## Worked example: basal-plane Drude plasma energies of crystals of three elements

Consider the 13 crystals of three elements in the table below, whose basal-plane Drude plasma energies have been obtained from PBEsol calculations run in VASP. Unlike the other columns, the mean atomic mass needs no calculation of this kind, since it follows from the formula.

| crystal | basal-plane Drude plasma energy (eV) | mean atomic mass (u) |
|---|---|---|
| SrCa2Hg3 (P-3m1) | 5.13 | 128 |
| Zr2GaSb3 (P-4m2) | 4.50 | 103 |
| TlNi2Se2 (I4/mmm) | 4.47 | 96 |
| YZnSn (P6_3/mmc) | 3.82 | 91 |
| In2Ni3Pd (P-6m2) | 3.95 | 85 |
| In3AsN2 (P3m1) | 2.61 | 75 |
| HfNbC2 (R-3m) | 5.65 | 74 |
| ZrVGe2 (P4/mmm) | 2.99 | 72 |
| AlCoAg (I4mm) | 4.54 | 65 |
| TaVC2 (P-6m2) | 4.69 | 64 |
| VMoN (I4_1md) | 3.47 | 54 |
| ZrVC2 (P4/mmm) | 4.14 | 42 |
| Ti3C2N (P-3m1) | 5.40 | 30 |

If we compare the basal-plane Drude plasma energy with the mean atomic mass, no clear pattern emerges from these crystals.